Computed effective electron mass and band gap for a set of crystals of space group P4/mmm

The table below collects the calculated effective electron mass and band gap of 10 crystals of space group P4/mmm, obtained with PBE in VASP 6.6.1.

```
crystal      electron mass (mₑ)  band gap (eV)
Rb6IClO2                  0.315          0.489
Sr3Zr2HfO9                0.515          3.378
Ba2NaTa3O10               0.419          2.134
CsRbPb2Br6                0.229          1.782
Mg2HfSnO6                 0.243          0.692
CsYHf2O6                  0.521          2.924
YScAl2O6                  0.687          1.802
LiTi2AlO6                 0.376          0.723
CsGeIBr2                  0.104          0.611
CaPbTe2                   0.138          1.090
```

- Broadly, the effective electron mass and the band gap move in the same direction: the larger the one, the larger the other, with some exceptions.
- An exception appears with Rb6IClO2 and CaPbTe2. Although Rb6IClO2 has the larger effective electron mass (0.315 mₑ against 0.138 mₑ), its band gap of 0.489 eV is smaller than the 1.090 eV of CaPbTe2.
- Among the 7 crystals that contain oxygen, the mean effective electron mass is 0.439 mₑ, compared with 0.157 mₑ for the remaining ones.
- Across the table, the effective electron mass is largest for YScAl2O6 (0.687 mₑ) and smallest for CsGeIBr2 (0.104 mₑ).